The entries in the table are the volume per atom and lattice parameter b of 9 crystals of space group Imma, computed with LDA in Quantum ESPRESSO 7.5. The mean atomic mass in the table is not a result of the calculations but follows directly from the chemical formula.

```
crystal   volume per atom (Å³)  mean atomic mass (u)   b (Å)
MgZnCu                  14.026                    51  4.9582
LaYI2O2                 23.526                    86  5.6296
LiNbCrO4                10.203                    31  5.9267
LiNbMnO4                10.759                    31  6.0294
LiNbFeO4                10.693                    31  6.0815
CdPtPb                  20.526                   172  6.2089
HgPtPb                  21.044                   201  6.4269
K2Mg2SbP                26.737                    47  6.4776
WMoO6                   13.583                    47  7.4569
```

The largest lattice parameter b in the table belongs to WMoO6 (7.4569 Å), the smallest to MgZnCu (4.9582 Å). For these crystals, the lattice parameter b and the volume per atom appear to be unrelated. Calculations of this kind cannot tell us whether all of these crystals can actually be made, and some of them exist only on paper.